## Density, formation energy and volume per atom of crystals that contain antimony: calculated values

This table contains 12 crystals that contain antimony. Their density, formation energy and volume per atom were computed in VASP with PBE.

```
crystal               structure  density (g/cm³)  formation energy (eV/atom)  volume per atom (Å³)
Sr5SbP2O12                 P2/m            5.279                      -2.325                 12.80
TaSbO5                       Cc            7.415                      -2.065                 12.24
AlSbO3         cubic perovskite            6.175                      -1.863                 10.58
La4Bi3Sb                  Pm-3m            7.440                      -1.119                 36.39
Y4NbBi2SbSe14              C2/m            5.526                      -0.877                 28.60
Al2In6SbAs7                Amm2            5.005                      -0.263                 28.81
Ga3InSb2As2                  Pm            5.226                      -0.168                 28.49
AlGa2Sb3                     Cm            4.887                      -0.150                 30.11
AlGaIn2Sb4                 Fmm2            5.085                      -0.132                 33.20
Ga6BiSb5                  P-4m2            5.596                      -0.130                 30.57
AlSb                       Immm            5.306                       0.060                 23.28
HgSb4                    P2_1/c            6.622                       0.063                 34.49
```

- No consistent trend of the density with the formation energy could be identified in the table.
- For the 3 entries that contain indium, the mean density comes to 5.105 g/cm³. The other entries give a mean of 6.027 g/cm³.
- The lowest density was calculated for AlGa2Sb3 and the highest for La4Bi3Sb, with values of 4.887 g/cm³ and 7.440 g/cm³ respectively.